# Calculated band gaps for crystals of space group R-3c

The following table covers 21 crystals of space group R-3c and gives their band gaps as calculated with PBEsol in FLEUR MaX-R8.1. A prior r2SCAN relaxation fixes the structures used here. The mean atomic mass does not come from the calculations. It follows directly from the formula.

| crystal | band gap (eV) | mean atomic mass (u) |
|---|---|---|
| Mg3N2 | 1.3 | 20 |
| ScAlO3 | 4.0 | 24 |
| Ca3N2 | 0.8 | 30 |
| TiAl5 | 0.0 | 30 |
| Fe2O3 | 0.0 | 32 |
| YAlO3 | 5.0 | 33 |
| NbAl5 | 0.0 | 38 |
| Al5Mo | 0.0 | 38 |
| LaAlO3 | 3.8 | 43 |
| Y2O3 | 4.4 | 45 |
| LiTaO3 | 3.3 | 47 |
| LaGaO3 | 3.6 | 51 |
| LaAlS3 | 1.3 | 52 |
| AlBiO3 | 2.5 | 57 |
| LaInO3 | 2.9 | 60 |
| TaAgO3 | 1.9 | 67 |
| Ni2CuSn3 | 0.0 | 90 |
| Bi2O3 | 2.1 | 93 |
| CuAg2Sn3 | 0.0 | 106 |
| Hf3N2 | 0.0 | 113 |
| Ag2I3 | 0.0 | 119 |

- The band gap decreases step by step along LaAlO3 3.8 eV, LaGaO3 3.6 eV, LaInO3 2.9 eV, where only one element moves down its group.
- These results do not tie the mean atomic mass to the band gap in any consistent way.
- Averaged over the 11 crystals that contain oxygen, the band gap is 3.0 eV. The other crystals average 0.3 eV.

Measured band gaps are usually larger than those that PBEsol gives.